The following minimum direct gap, mean nearest-neighbour distance, effective hole mass and density of 7 crystals of space group Cm were calculated with VASP at the PBEsol level.

| crystal | minimum direct gap (eV) | mean nearest-neighbour distance (Å) | hole mass (mₑ) | density (g/cm³) |
|---|---|---|---|---|
| Ga2BiN3 | 0.75 | 2.00 | 1.420 | 7.93 |
| ZrTi2Pb3O9 | 2.50 | 2.02 | 0.526 | 8.04 |
| MgZnCd2S4 | 1.62 | 2.40 | 0.456 | 4.03 |
| AlGa2SbAs2 | 0.52 | 2.48 | 0.097 | 4.91 |
| CsNa3Se6 | 0.80 | 2.68 | 1.363 | 4.11 |
| CsK3Se6 | 0.94 | 2.79 | 1.373 | 3.88 |
| CsRb3Se6 | 0.89 | 2.82 | 1.478 | 4.32 |

No clear link between density and minimum direct gap appears among these crystals. Going down the group in CsNa3Se6 0.80 eV, CsK3Se6 0.94 eV, CsRb3Se6 0.89 eV, the minimum direct gap changes direction along the way. The density barely separates MgZnCd2S4 (4.03 g/cm³) from CsNa3Se6 (4.11 g/cm³). The minimum direct gap does: 1.62 eV against 0.80 eV. Among these crystals, the largest minimum direct gap belongs to ZrTi2Pb3O9 and the smallest minimum direct gap to AlGa2SbAs2.